7 point defects in crystals that contain phosphorus, each with its maximum atomic spin moment, maximum gap near the Fermi level and change in volume per atom. The numbers come from my r2SCAN calculations in the unnamed plane-wave code.

| crystal | crystal structure | defect | max. spin moment of an atom (μB) | max. gap near the Fermi level (eV) | change in volume (%) |
|---|---|---|---|---|---|
| CdSiP2 | I-42d | Fe-doped, cell of 40 atoms | 3.288 | 0.8 | −1.2 |
| InP | wurtzite | Nb-doped, cell of 36 atoms | 1.166 | 0.5 | −0.3 |
| SrRuP2O8 | C2/m | 3.12% N | 1.242 | 0.5 | 0.2 |
| Na3InP2O8 | C2/m | Si-doped, cell of 56 atoms | 0.583 | 3.7 | 0.6 |
| CuPN2 | I-42d | Pt-doped, cell of 32 atoms | 0.511 | 0.9 | 1.9 |
| Li2PNO2 | Cmc2_1 | Sn-doped, cell of 36 atoms | 0.468 | 4.2 | 6.1 |
| CsPH2O4 | P2_1/m | Ge-doped, cell of 32 atoms | 0.338 | 5.0 | 6.5 |

The change in volume per atom is largest for Ge-doped CsPH2O4, with 6.5 %, and smallest for Fe-doped CdSiP2, with −1.2 %. Where the maximum atomic spin moment is larger, the change in volume per atom is mostly smaller. Compare SrRuP2O8 with 3.12% N and Nb-doped InP. The maximum atomic spin moment of SrRuP2O8 with 3.12% N is larger (1.242 μB against 1.166 μB), but its change in volume per atom, 0.2 %, is larger than that of Nb-doped InP, −0.3 %.